Listed here are 14 crystals of space group I4/mmm with their density and volume per atom. The values come from calculations with PET-OMat-S, run in UPET 0.3.1.

```
crystal      density (g/cm³)  volume per atom (Å³)
Na3AuBr4                 4.6                  26.6
LaAl4                    3.8                  21.3
Al2W                     8.6                  15.4
SrCu2Ge2                 6.4                  18.8
ThGeSe                   8.7                  24.4
YCo2Si2                  6.0                  14.6
Zr4HfTi2WN8              8.6                  11.3
FeCo2Pd                  9.4                  12.3
Zr2Au                    9.9                  21.3
MgZn2O3                  5.6                  10.0
MnRh2Si                  9.0                  13.3
CuPt3                   18.2                  14.8
DyFe2Si2                 7.4                  14.9
Mo                       9.9                  16.1
```

Sorting the table by density does not bring the volumes per atom into any clear order. Dividing the mean atomic mass by the volume per atom gives the density. When the mass is in u and the volume in Å³, the quotient times 1.6605 is the density in g/cm³. Between MgZn2O3, at 10.0 Å³, and Na3AuBr4, at 26.6 Å³, lie all other volumes per atom of the table.